## Maximum shift of a host atom and outward shift of the neighbours across point defects in crystals that contain tantalum

This brief covers 12 point defects in crystals that contain tantalum. The maximum shift of a host atom and outward shift of the neighbours in the table come from my EAM calculations in LAMMPS.

| crystal | crystal structure | defect | max. shift of a host atom (Å) | mean outward shift of neighbours (Å) |
|---|---|---|---|---|
| TaFe2 | cubic Laves | Fe vacancy, cell of 23 atoms | 0.13 | -0.1 |
| Ta7W | Im-3m | W vacancy, cell of 31 atoms | 0.08 | -0.1 |
| Ta | bcc | Ta vacancy, cell of 31 atoms | 0.06 | -0.1 |
| TaW | CsCl type | Ta vacancy, cell of 31 atoms | 0.04 | 0.0 |
| Ta2Al5Ag | P4/mmm | Ta-on-Al antisite (next to 8 Al and 4 Ta), cell of 32 atoms | 0.16 | 0.0 |
| Ta3WMo3 | R3m | Ta vacancy (site 1 of 3), cell of 27 atoms | 0.10 | 0.0 |
| Ta3W4 | R3 | W-on-Ta antisite, cell of 35 atoms | 0.03 | 0.0 |
| TaAl3 | I4/mmm | Ta-on-Al antisite (site 2 of 2), cell of 36 atoms | 0.15 | 0.0 |
| TaNi5 | F-43m | Ni-on-Ta antisite, cell of 24 atoms | 0.02 | 0.0 |
| Ta2Cu3Ag | P3m1 | Ag-on-Ta antisite (next to 6 Cu and 6 Ta), cell of 24 atoms | 0.06 | 0.0 |
| Ta4Co3 | P6/mmm | Ta vacancy (15-fold site), cell of 27 atoms | 0.10 | 0.0 |
| TaCo3Ni3Mo | Amm2 | Ta-on-Co antisite (site 1 of 2), cell of 32 atoms | 0.21 | 0.0 |

There is no evident trend connecting the outward shift of the neighbours with the maximum shift of a host atom in these data. The maximum shift of a host atom is largest for the Ta-on-Co antisite in TaCo3Ni3Mo and smallest for the Ni-on-Ta antisite in TaNi5, at 0.21 Å and 0.02 Å respectively.